**Crystals of space group P-4m2, calculated net spin moment per atom and degree of spin polarisation near the Fermi level**

Below are net spin moment per atom and degree of spin polarisation near the Fermi level for 12 crystals of space group P-4m2. These are calculated values, obtained with PBEsol in SIESTA 5.4.2. All structures had first been relaxed using PBE. The mean atomic mass is not a calculated result. It follows from the formula.

\begin{tabular}{lrrr}
\hline
crystal & net moment per atom (μB) & degree of spin polarisation (\%) & mean atomic mass (u) \\
\hline
Ca2FeMoBi4 & 0.252 & 16.80 & 133.48 \\
Fe2CuAuBi2 & 0.867 & 56.45 & 131.69 \\
MnCoPd3Pt3 & 0.941 & 34.83 & 127.30 \\
Fe2Ni3Au3 & 1.045 & 76.79 & 109.83 \\
Fe2Ni3Pt3 & 1.202 & 55.77 & 109.13 \\
MnFeNi3Pd3 & 1.215 & 54.52 & 75.77 \\
Mn3Fe3Sn2N2 & 1.120 & 2.30 & 59.78 \\
MnCo4Ni3 & 1.435 & 44.39 & 58.34 \\
Fe2Co3Ni3 & 1.517 & 59.82 & 58.07 \\
TiTaO4 & 0.151 & 85.15 & 48.80 \\
TiNbO4 & 0.149 & 84.75 & 34.13 \\
V3C2F & 0.307 & 16.80 & 32.64 \\
\hline
\end{tabular}

We find no clear trend of the net spin moment per atom with the degree of spin polarisation near the Fermi level in this set. The largest net spin moment per atom is found for Fe2Co3Ni3, with 1.517 μB. The smallest is found for TiNbO4, with 0.149 μB.